## A comparison of band gap, Debye temperature, lattice thermal conductivity at 300 K and longitudinal speed of sound across crystals that contain oxygen

Listed below are 6 crystals that contain oxygen, each with its band gap, Debye temperature, lattice thermal conductivity at 300 K and longitudinal speed of sound, all calculated with PBEsol as implemented in the unnamed code.

| crystal | band gap (eV) | elastic Debye temperature (K) | lattice thermal conductivity at 300 K (W/(m K)) | longitudinal speed of sound (km/s) |
|---|---|---|---|---|
| TiO2 (P2_1/c) | 2.2 | 734.5 | 11 | 8.48 |
| ZrO2 (Pca2_1) | 3.9 | 614.5 | 9 | 7.57 |
| GeSn3O8 (C2/m) | 0.9 | 557.0 | 22 | 6.95 |
| ZnO (wurtzite) | 0.7 | 391.4 | 48 | 5.89 |
| LaTaO4 (P2/c) | 3.9 | 395.2 | 6 | 5.43 |
| Zn3CdO4 (Pmm2) | 0.2 | 330.5 | 15 | 5.37 |

Within this set, the highest Debye temperature belongs to TiO2 (734.5 K), while the lowest Debye temperature is found for Zn3CdO4 (330.5 K). The longitudinal speed of sound and the Debye temperature rise together in most cases, though not in every pair of crystals. ZnO departs from this trend. Its longitudinal speed of sound is higher than that of LaTaO4 (5.89 km/s against 5.43 km/s), yet its Debye temperature is lower (391.4 K against 395.2 K). With PBEsol, calculated band gaps tend to fall below the measured values.